## Calculated volume per atom, Young's modulus and Debye temperature of crystals that contain nitrogen

This page collects volume per atom, Young's modulus and Debye temperature for 16 crystals that contain nitrogen. All values come from PET-OMat-S+D3(BJ) calculations in UPET.

| crystal | structure | volume per atom (Å³) | Young's modulus (GPa) | elastic Debye temperature (K) |
|---|---|---|---|---|
| Sc5AlN6 | P2/m | 10.77 | 375.3 | 894 |
| Sc5InN6 | P4/mmm | 11.49 | 343.4 | 769 |
| YSc2N3 | C2/m | 12.28 | 340.5 | 762 |
| MgZrN2 | R-3m | 11.28 | 318.1 | 731 |
| YScAlN3 | P3m1 | 11.24 | 298.7 | 723 |
| MgSnN2 | R-3m | 11.20 | 289.6 | 639 |
| YScAlInN4 | P2/m | 11.58 | 273.8 | 626 |
| Y3Sc2InN6 | P2/m | 13.08 | 280.7 | 617 |
| Y2Sc3In2N7 | R3m | 12.53 | 272.9 | 604 |
| Al3GaIn2N6 | Cm | 12.21 | 227.6 | 593 |
| ScAlIn4N6 | Pm | 11.78 | 255.2 | 544 |
| ScAl2GaIn2N6 | Cm | 12.86 | 185.4 | 526 |
| GaIn2N3 | Immm | 11.74 | 262.8 | 525 |
| YInN2 | I4_1/amd | 13.63 | 242.8 | 513 |
| Y2GaN3 | R3 | 15.38 | 105.5 | 368 |
| Hf5GeN8 | Pm | 15.18 | 123.9 | 316 |

The Young's modulus ranges from 105.5 GPa for Y2GaN3 to 375.3 GPa for Sc5AlN6. In most cases, a higher Debye temperature goes together with a higher Young's modulus. The tendency does not hold for Al3GaIn2N6 and GaIn2N3. With 593 K against 525 K, Al3GaIn2N6 has the higher Debye temperature, yet its Young's modulus (227.6 GPa) is lower than that of GaIn2N3 (262.8 GPa).